For 18 crystals that contain barium, volume per atom and density were calculated with PET-MAD-S 1.6 using UPET. The results are given below. Unlike the other quantities, the mean atomic mass requires no calculation of the crystal. It is fixed by the formula.

```
crystal      structure  mean atomic mass (u)  volume per atom (Å³)  density (g/cm³)
BaTiO3            P4mm                  46.6                12.944             5.98
Ba2Ta2O7          Imma                  68.1                14.826             7.62
BaSrW2O8           I-4                  60.1                15.707             6.35
BaSr2TiMoO8        R3m                  45.0                15.743             4.74
BaNaGaF6          P312                  38.2                16.069             3.95
Ba2ZrO4         I4/mmm                  61.4                16.909             6.03
Ba2Zn3As2O2     I4/mmm                  72.5                19.170             6.28
BaZn2As2        I4/mmm                  83.6                23.081             6.01
BaTlSiH           P3m1                  92.7                24.226             6.35
BaW2S6            C2/m                  77.5                25.398             5.07
Ba2ZnWSe6        Fm-3m                  99.8                25.984             6.38
Ba2ZnAsN        P2_1/m                  85.8                25.998             5.48
Ba2HfS4         I4/mmm                  83.1                27.559             5.00
BaSr2Pt3Sb3        R32                 140.3                28.131             8.28
Ba3Ge4            Cmmm                 100.4                31.336             5.32
BaSeS               Cc                  82.8                31.768             4.33
BaPb2As2         P-3m1                 140.3                32.773             7.11
Ba2SI2            Ibam                 112.1                44.417             4.19
```

The largest value of volume per atom is found for Ba2SI2, the smallest for BaTiO3. The two values are 44.417 Å³ and 12.944 Å³. The data show a tendency for a larger volume per atom to go with a higher mean atomic mass. The tendency does not hold for BaSeS compared with Ba2ZnWSe6. Although the volume per atom of BaSeS is larger (31.768 Å³ against 25.984 Å³), its mean atomic mass, 82.8 u, is lower than the 99.8 u of Ba2ZnWSe6. Synthesizability is outside the scope of these calculations, and some of the crystals exist only on paper.